**Mean nearest-neighbour distance and ionisation energy across films with (110) faces**

The table below lists the mean nearest-neighbour distance and ionisation energy of 8 films with (110) faces, all calculated with PBE in VASP.

| crystal | crystal structure | film | mean nearest-neighbour distance (Å) | ionisation energy (eV) |
|---|---|---|---|---|
| ZrTiO4(110) | Pmc2_1 | 10.8 Å | 1.8916 | 7.278 |
| ZrHfO4(110) | I4_1/a | 5.4 Å | 2.0639 | 5.484 |
| Ba2CaMoO6(110) | Fm-3m | 12.0 Å | 2.1309 | 4.930 |
| YScN2(110) | – | 10 Å, Y at the surface | 2.2511 | 3.151 |
| ZrSeS(110) | Imma | 5.3 Å | 2.4792 | 5.791 |
| TiPtGe(110) | half-Heusler | 4.2 Å | 2.4806 | 4.275 |
| CdSe(110) | zinc blende | 13.2 Å | 2.6439 | 5.705 |
| CsI(110) | rock salt | 13.9 Å | 3.8430 | 5.092 |

The largest mean nearest-neighbour distance belongs to CsI(110) (3.8430 Å), the smallest to ZrTiO4(110) (1.8916 Å). Sorting by mean nearest-neighbour distance tells little about ionisation energy. The two look unrelated in this set.